This table collects the calculated band gap and ionisation energy of 9 sheets that contain bromine. All values come from HSE06@PBE calculations carried out in GPAW 26.7.0. The geometries were taken from an earlier relaxation with rev-vdW-DF2.

```json
[
  {"crystal": "Sn2AsBr", "form": "single layer", "band gap (eV)": 0.9, "ionisation energy (eV)": 5.3},
  {"crystal": "Ge2PBr", "form": "single layer", "band gap (eV)": 1.7, "ionisation energy (eV)": 5.7},
  {"crystal": "InBr", "form": "3 layers", "band gap (eV)": 1.7, "ionisation energy (eV)": 4.8},
  {"crystal": "WBr2O2", "form": "single layer", "band gap (eV)": 1.9, "ionisation energy (eV)": 7.5},
  {"crystal": "GaSBr", "form": "2 layers", "band gap (eV)": 2.2, "ionisation energy (eV)": 7.0},
  {"crystal": "Al2InTlBr8", "form": "2 layers", "band gap (eV)": 3.0, "ionisation energy (eV)": 6.7},
  {"crystal": "PbBr2", "form": "turned 180°, Br over a deeper Br", "band gap (eV)": 3.5, "ionisation energy (eV)": 7.6},
  {"crystal": "CdPbBr4", "form": "single layer", "band gap (eV)": 3.8, "ionisation energy (eV)": 7.3},
  {"crystal": "PbBrF", "form": "single layer", "band gap (eV)": 4.0, "ionisation energy (eV)": 7.8}
]
```

The ionisation energies and band gaps broadly rise together: crystals with a higher ionisation energy mostly show a larger band gap. WBr2O2 is an exception: its ionisation energy is higher than that of Al2InTlBr8 (7.5 eV against 6.7 eV), yet its band gap is smaller (1.9 eV against 3.0 eV). The 3 crystals that contain lead have a mean band gap of 3.8 eV, against 1.9 eV for the rest.